# The calculated band gaps of a set of crystals that contain indium

Using r2SCAN in VASP, we calculated the band gaps of 15 crystals that contain indium, and the results are collected in the table below. The mean atomic mass in the table is not a calculated result, but follows directly from each formula.

| crystal | band gap (eV) | mean atomic mass (u) |
|---|---|---|
| Sc2Al2InN5 (Immm) | 1.82 | 33 |
| Al2GaInS6 (P-6m2) | 0.71 | 43 |
| GaInCu2O4 (P2/m) | 0.88 | 47 |
| Y2Sc3In3N8 (Pm) | 1.29 | 48 |
| AlIn2N3 (P-3m1) | 1.65 | 50 |
| AlGaIn2S6 (R3) | 1.43 | 52 |
| In2CdSnO6 (P-6m2) | 0.00 | 56 |
| Al3In2As4P (Cm) | 1.54 | 64 |
| In2CdGeP4 (I-42m) | 1.13 | 67 |
| AlGaInSbAs2 (Pm) | 0.32 | 81 |
| In2AsP (Imma) | 0.00 | 84 |
| Li2InPb (P6_3/mmc) | 0.00 | 84 |
| In3Ni2Cu (Cmmm) | 0.00 | 88 |
| In4SbAs2N (Pmm2) | 0.00 | 93 |
| In2CdAg5 (I4/mmm) | 0.00 | 110 |

The 6 crystals that contain aluminium have a mean band gap of 1.24 eV, against 0.37 eV for the rest. On the whole, crystals with a higher mean atomic mass have a smaller band gap, though the rule is not strict. The trend is not without exceptions. The mean atomic mass of Al3In2As4P is higher than that of Al2GaInS6, 64 u compared with 43 u, but the band gap of Al3In2As4P is larger: 1.54 eV against 0.71 eV.